**Tungsten vacancies and their defect formation energy and maximum shift of a host atom**

We worked through 10 tungsten vacancies in the unnamed plane-wave code, computing the defect formation energy and maximum shift of a host atom of each with r2SCAN+D3(BJ), and the results went into the table below.

| crystal | crystal structure | defect | defect formation energy (eV) | max. shift of a host atom (Å) |
|---|---|---|---|---|
| W2Se3S | P3m1 | W vacancy (next to 6 Se), cell of 23 atoms | 5.10 | 0.084 |
| WMoS4 | P-3m1 | W vacancy, cell of 47 atoms | 6.64 | 0.093 |
| NbW3S8 | Pmm2 | W vacancy (site 2 of 3), cell of 23 atoms | 6.59 | 0.113 |
| WMoSe2S2 | Cm | W vacancy, cell of 35 atoms | 6.27 | 0.135 |
| Ta3W4 | R3 | W vacancy (site 2 of 2), cell of 34 atoms | 4.40 | 0.144 |
| WSiC2 | P3m1 | W vacancy (site 2 of 3), cell of 47 atoms | 2.45 | 0.157 |
| WN | wurtzite | W vacancy, cell of 35 atoms | 1.72 | 0.278 |
| W2Mo2Se3S5 | P3m1 | W vacancy (next to 6 S), cell of 35 atoms | 5.85 | 0.315 |
| W3MoTe4S4 | Pm | W vacancy (next to 2 Mo, 1 S and 5 Te), cell of 23 atoms | 2.14 | 0.484 |
| W2Te3Se | Pm | W vacancy (site 3 of 4), cell of 23 atoms | 2.00 | 0.629 |

The highest defect formation energy in the table belonged to the W vacancy in WMoS4 (6.64 eV), and the lowest defect formation energy belonged to the W vacancy in WN (1.72 eV). When we lined up defect formation energy against maximum shift of a host atom, the crystals with a higher defect formation energy mostly had a smaller maximum shift of a host atom, though not in every case. Take the W vacancy in NbW3S8 and the W vacancy in W2Se3S. The W vacancy in NbW3S8 had a higher defect formation energy (6.59 eV vs. 5.10 eV) but a larger maximum shift of a host atom (0.113 Å vs. 0.084 Å), which went against the trend. Another case like that was the W vacancy in W2Mo2Se3S5 versus the W vacancy in Ta3W4. The defect formation energy of the W vacancy in W2Mo2Se3S5 came out at 5.85 eV and that of the W vacancy in Ta3W4 at 4.40 eV, so the W vacancy in W2Mo2Se3S5 was ahead there, but the maximum shift of a host atom of the W vacancy in W2Mo2Se3S5 was larger at 0.315 Å, compared with 0.144 Å for the W vacancy in Ta3W4. Among the 6 crystals that contain sulfur, the average defect formation energy was 5.43 eV, against 2.64 eV among all the others.